Computed ionisation energy, minimum direct gap and electron affinity across films that contain indium

Each of the 11 films that contain indium in the table was calculated with HSE06 in VASP, and the columns give the resulting ionisation energy, minimum direct gap and electron affinity. A prior relaxation with PBEsol provided the crystal structures for these calculations.

| crystal | crystal structure | film | ionisation energy (eV) | minimum direct gap (eV) | electron affinity (eV) |
|---|---|---|---|---|---|
| Ga4InAs5(100) | I-4 | 9.1 Å | 5.28 | 1.45 | 3.934 |
| InCuSe2(110) | I-42d | 8.2 Å | 5.67 | 1.58 | 4.093 |
| GaIn2As2P(11-20) | P3m1 | 4.2 Å | 5.63 | 2.50 | 3.319 |
| Al2Ga2InP5(100) | I-4m2 | 5.9 Å | 5.69 | 1.24 | 4.880 |
| InTlS2(11-20) | R-3m | 7.7 Å | 5.97 | 1.75 | 4.217 |
| In20As3P15N2(11-20) | – | 10 Å, N at the surface | 5.48 | 1.47 | 4.001 |
| ScAl2InO6(010) | P2_1/c | 7.7 Å | 7.41 | 4.01 | 3.400 |
| Al2In2PN3(010) | Cm | 7.0 Å | 6.03 | 2.07 | 3.963 |
| InP(10-10) | wurtzite | 3.6 Å | 5.67 | 2.52 | 3.153 |
| In2O3(0001) | R-3c | 4.8 Å | 6.54 | 2.64 | 3.896 |
| Lu3InN4(010) | C2/m | 8.3 Å | 3.97 | 1.27 | 2.703 |

The highest ionisation energy in the table belongs to ScAl2InO6(010) (7.41 eV), the lowest to Lu3InN4(010) (3.97 eV). The minimum direct gap generally follows the ionisation energy: a higher ionisation energy mostly comes with a larger minimum direct gap.

Al2Ga2InP5(100) has a higher ionisation energy than GaIn2As2P(11-20) (5.69 eV against 5.63 eV), yet its minimum direct gap is smaller: 1.24 eV against 2.50 eV. The tendency also fails for InTlS2(11-20) relative to InP(10-10): despite a higher ionisation energy (5.97 eV against 5.67 eV), InTlS2(11-20) shows a smaller minimum direct gap, namely 1.75 eV against 2.52 eV. In ionisation energy, Al2Ga2InP5(100) and InP(10-10) are close, at 5.69 eV and 5.67 eV, yet in minimum direct gap they are well apart, at 1.24 eV and 2.52 eV. The mean ionisation energy is 6.38 eV among the 3 crystals that contain aluminium and 5.53 eV among the others.